**Substitution energy and maximum gap near the Fermi level across a set of point defects in crystals that contain oxygen**

In the following table, 10 point defects in crystals that contain oxygen are compared by their substitution energy and maximum gap near the Fermi level. These values come from calculations with r2SCAN+D3(BJ) in the unnamed code.

```
crystal	crystal structure	defect	substitution energy (eV)	max. gap near the Fermi level (eV)
LaAlO3	R-3c	Ca-doped, cell of 40 atoms	3.833	4.4
SrZrO3	Pnma	Ta-doped, cell of 40 atoms	2.648	4.1
LaYNb2O8	C2	Ti-doped, cell of 24 atoms	1.945	3.9
Ba2ZrO4	I4/mmm	Sr-doped, cell of 35 atoms	0.088	3.7
Ga2O3	C2/m	F-doped, cell of 30 atoms	1.213	2.8
SrCaTi2O6	I-42m	Ba-doped, cell of 40 atoms	0.599	2.6
Mg4CdO5	I4/m	B-doped, cell of 40 atoms	1.099	2.5
Sr2TiO4	I4/mmm	W-doped, cell of 63 atoms	4.131	2.4
Ti4Bi2O11	C2/m	Se-doped, cell of 34 atoms	5.266	2.3
CaTiO3	Pnma	V-doped, cell of 40 atoms	2.304	1.7
```

For this set of crystals, the maximum gap near the Fermi level does not follow the substitution energy in any obvious way. For the crystals that contain titanium, 4 in total, the mean maximum gap near the Fermi level is 2.2 eV. For the rest it is 3.6 eV. Ca-doped LaAlO3 has the largest maximum gap near the Fermi level in the table (4.4 eV), while the smallest maximum gap near the Fermi level belongs to V-doped CaTiO3 (1.7 eV).

The energies of the defects are for the neutral case, where atoms are exchanged with the pure elements.